Listed are 6 crystals that contain silicon with their mean nearest-neighbour distance and Fermi velocity, as calculated with r2SCAN in VASP.

```
crystal     structure  mean nearest-neighbour distance (Å)  mean Fermi velocity (×10⁵ m/s)
CaSi2          P6/mmm                                2.613                             7.0
GaAuSi   half-Heusler                                2.607                            10.9
Fe2PtSi         F-43m                                2.546                             5.9
SiPb2        fluorite                                3.062                             7.8
CoSi        NiAs type                                2.301                             5.5
Ti2SiGe          Cmmm                                2.605                             3.7
```

SiPb2 has the largest mean nearest-neighbour distance in the table, at 3.062 Å, and CoSi the smallest, at 2.301 Å. Crystals with a higher Fermi velocity generally have a larger mean nearest-neighbour distance. The tendency does not hold for GaAuSi and CaSi2: the Fermi velocity of GaAuSi is higher (10.9 ×10⁵ m/s against 7.0 ×10⁵ m/s), while its mean nearest-neighbour distance is smaller (2.607 Å against 2.613 Å).